The following table holds calculated values. It gives the density, volume per atom and band gap for 11 crystals that contain arsenic. The calculations used LDA in CP2K 2026.2. The formula of each crystal gives its mean atomic mass. No calculation is involved in that value.

```
crystal       structure  density (g/cm³)  mean atomic mass (u)  volume per atom (Å³)  band gap (eV)
MnAsTe3            C2/m             6.47                102.53                 26.30           0.00
Ga2In4Sb3As3         C2             5.76                 99.06                 28.54           0.00
Ga4SbAs2P          P3m1             5.26                 72.68                 22.94           0.00
InAgAsCl           P3m1             5.21                 83.27                 26.51           0.19
Ga5SbAs2P2         Imm2             5.10                 68.22                 22.20           0.45
AlGaAsN            Pmm2             4.91                 46.41                 15.68           0.00
AlGa3AsP3            Cm             4.12                 50.50                 20.36           1.38
Al5GaAs5P          Pmm2             3.86                 50.85                 21.90           1.30
Al2Ga2AsP3         P3m1             3.67                 45.16                 20.42           1.33
Al5SbAs2P2          R3m             3.46                 46.85                 22.48           0.30
Al3AsP2              Cc             2.91                 36.30                 20.74           1.43
```

Consider the 7 crystals that contain phosphorus. Their band gap has a mean of 0.88 eV. The other crystals have a mean band gap of 0.05 eV. Where the band gap is larger, the density is usually lower. AlGa3AsP3 and Al5SbAs2P2 form an exception. AlGa3AsP3 has the larger band gap of the two, with 1.38 eV against 0.30 eV. Its density, however, is higher, with 4.12 g/cm³ against 3.46 g/cm³.

Measured band gaps are usually larger than those from LDA.